The table below lists the bulk modulus and maximum zone-centre phonon frequency without LO shift of 9 crystals of space group P3m1, calculated with PBEsol in the unnamed plane-wave code. These results do not demonstrate that all of the crystals can be made, and some exist only as hypothetical structures.

\begin{tabular}{lrr}
\hline
crystal & bulk modulus (GPa) & max. phonon at Γ, no LO shift (cm⁻¹) \\
\hline
NbVN2 & 245.2 & 657 \\
TiTaSi2C4 & 200.3 & 822 \\
Ti2Si3C5 & 197.0 & 850 \\
ZnCuS2 & 85.5 & 329 \\
Zn2Hg2SeS3 & 64.0 & 320 \\
AlGaSbAs & 59.5 & 356 \\
Cd6TeSeS4 & 54.8 & 289 \\
Cd2HgSe3 & 51.8 & 187 \\
Mg3Hg3Te4Se2 & 41.3 & 280 \\
\hline
\end{tabular}

Crystals with a higher maximum zone-centre phonon frequency without LO shift tend to have a higher bulk modulus as well, although the relation is not strict. Not every pair follows the trend, however. Ti2Si3C5 has a higher maximum zone-centre phonon frequency without LO shift than NbVN2, with 850 cm⁻¹ compared with 657 cm⁻¹, but its bulk modulus of 197.0 GPa is lower than the 245.2 GPa of NbVN2. No crystal in the table exceeds the bulk modulus of NbVN2, which is 245.2 GPa, and none falls below that of Mg3Hg3Te4Se2, which is 41.3 GPa.